# Calculated surface energy and mean nearest-neighbour distance of films with (100) faces that contain oxygen

For 10 films with (100) faces that contain oxygen we compute the surface energy and mean nearest-neighbour distance with SevenNet-l3i5 in SevenNet 0.13.0. The table gives the values.

| crystal | crystal structure | film | surface energy (J/m²) | mean nearest-neighbour distance (Å) |
|---|---|---|---|---|
| Pb3O4(100) | Pbam | 17.0 Å | 0.23 | 2.25 |
| LaScO3(100) | Pnma | 5.8 Å | 0.95 | 2.08 |
| SnO2(100) | I4/m | 16.2 Å | 0.75 | 2.07 |
| ZrO2(100) | Pca2_1 | 5.3 Å | 0.95 | 2.03 |
| Ti2O3(100) | Pnma | 3.9 Å | 0.79 | 1.96 |
| NbNO(100) | I4_1md | 5.9 Å | 0.72 | 1.96 |
| RuO2(100) | rutile | 4.5 Å | 1.28 | 1.90 |
| Ga2O3(100) | C2/m | 6.1 Å | 0.40 | 1.89 |
| HfTiO4(100) | Pmn2_1 | 5.8 Å | 0.33 | 1.85 |
| MgSiO3(100) | C2/m | 20.7 Å | 0.93 | 1.78 |

In this table the surface energy and the mean nearest-neighbour distance show no clear relation. The largest value of the mean nearest-neighbour distance belongs to Pb3O4(100) (2.25 Å) and the smallest to MgSiO3(100) (1.78 Å).